Maximum gap near the Fermi level and maximum shift of a host atom across a set of germanium interstitials

Calculations with PBEsol in the unnamed plane-wave code provide the maximum gap near the Fermi level and maximum shift of a host atom of the 8 germanium interstitials gathered in the table below.

```
crystal	crystal structure	defect	max. gap near the Fermi level (eV)	max. shift of a host atom (Å)
Si3Ge	R3m	Ge interstitial, +1% biaxial strain in the (0001) plane, cell of 53 atoms	0.41	0.2
SiGe	P2_1/m	Ge interstitial, +2% biaxial strain in the (001) plane, cell of 65 atoms	0.21	0.2
Si3Ge11	Cm	Ge interstitial, cell of 43 atoms	0.29	0.2
Si3Ge5Sn2	C2	Ge interstitial, cell of 31 atoms	0.33	0.3
MgGeN2	Pna2_1	Ge interstitial, cell of 33 atoms	0.67	1.2
ScInSiGeO7	P1	Ge interstitial, cell of 34 atoms	1.92	1.4
Ge2SnO6	C2	Ge interstitial, cell of 37 atoms	1.66	1.5
Al2Ga2GeO8	C2/m	Ge interstitial, cell of 27 atoms	1.00	1.9
```

The maximum shift of a host atom and the maximum gap near the Fermi level tend to go together: where the maximum shift of a host atom is larger, the maximum gap near the Fermi level is mostly larger as well. Compare the Ge interstitial in Al2Ga2GeO8 and the Ge interstitial in ScInSiGeO7. Although the maximum shift of a host atom of the Ge interstitial in Al2Ga2GeO8 is larger (1.9 Å against 1.4 Å), its maximum gap near the Fermi level (1.00 eV) is smaller than the 1.92 eV of the Ge interstitial in ScInSiGeO7. Averaged over the 3 crystals that contain oxygen, the maximum shift of a host atom comes to 1.6 Å, compared with 0.4 Å for the remainder.